## Calculated birefringence, maximum zone-centre phonon frequency without LO shift and refractive index for crystals of space group R-3 that contain fluorine

This record gives calculated birefringence, maximum zone-centre phonon frequency without LO shift and refractive index for 9 crystals of space group R-3 that contain fluorine. The calculations were run in VASP with PBEsol.

| crystal | birefringence, extraordinary less ordinary index | max. phonon at Γ, no LO shift (cm⁻¹) | long-wavelength refractive index |
|---|---|---|---|
| NaPF6 | 0.000 | 803 | 1.335 |
| LiPF6 | 0.001 | 799 | 1.387 |
| RbPF6 | 0.014 | 794 | 1.389 |
| NaAsF6 | −0.001 | 669 | 1.372 |
| KAsF6 | 0.014 | 664 | 1.422 |
| RbAsF6 | 0.013 | 661 | 1.425 |
| CsNbF6 | 0.023 | 658 | 1.500 |
| LiBrF6 | 0.083 | 567 | 1.500 |
| NaBiF6 | −0.008 | 543 | 1.457 |

A higher refractive index mostly went together with a lower maximum zone-centre phonon frequency without LO shift. The trend did not hold for CsNbF6 compared with NaBiF6. Although CsNbF6 had the higher refractive index (1.500 versus 1.457), its maximum zone-centre phonon frequency without LO shift (658 cm⁻¹) was higher than that of NaBiF6 (543 cm⁻¹). The 3 crystals that contain phosphorus had a mean maximum zone-centre phonon frequency without LO shift of 799 cm⁻¹, the others one of 627 cm⁻¹.